# Calculated values of volume per atom, formation energy and net spin moment per atom for crystals of three elements

Calculations with PBE+U in VASP 6.6.1 supply the volume per atom, formation energy and net spin moment per atom of 11 crystals of three elements, and the table collects the results. The column for mean atomic mass stands apart from the rest, because it is determined by the formula rather than obtained from the calculations.

| crystal | volume per atom (Å³) | formation energy (eV/atom) | net moment per atom (μB) | mean atomic mass (u) |
|---|---|---|---|---|
| Eu3SiGe (Cmmm) | 30.19 | -0.47 | 4.45 | 111.3 |
| GdGa2Pd3 (P6/mmm) | 18.40 | -0.73 | 1.22 | 102.7 |
| Eu3Pt7C2 (R-3m) | 17.45 | -0.35 | 1.76 | 153.8 |
| MnTl2F6 (P4_2/mnm) | 17.44 | -2.33 | 0.48 | 64.2 |
| GdNi9Sn4 (I4/mcm) | 15.20 | -0.25 | 0.53 | 82.9 |
| V2SnO6 (R3m) | 15.00 | -2.17 | 0.00 | 35.2 |
| Ni2SbO5 (I4_1/amd) | 13.28 | -1.26 | 0.38 | 39.9 |
| V2As2O7 (P2_1/c) | 12.95 | -1.90 | 0.00 | 33.1 |
| GdOsB2 (Pnma) | 12.82 | -0.48 | 1.75 | 92.3 |
| Gd2Mn17C3 (R-3m) | 12.12 | -0.07 | 0.84 | 58.4 |
| LiFe2O3 (P-1) | 9.89 | -1.78 | 0.00 | 27.8 |

If we order the crystals by formation energy, we see that those with a higher formation energy mostly also have a larger net spin moment per atom, though not in every case. GdNi9Sn4 and GdOsB2 run against this tendency. GdNi9Sn4 has the higher formation energy (-0.25 eV/atom against -0.48 eV/atom), while its net spin moment per atom of 0.53 μB is smaller than the 1.75 μB of GdOsB2. A further exception is Gd2Mn17C3: its formation energy of -0.07 eV/atom is higher than the -0.47 eV/atom of Eu3SiGe, yet its net spin moment per atom, 0.84 μB, is smaller than that of Eu3SiGe, 4.45 μB. Among the crystals in the table, 4 contain oxygen. Their mean formation energy is -1.78 eV/atom, whereas the mean for the others is -0.67 eV/atom.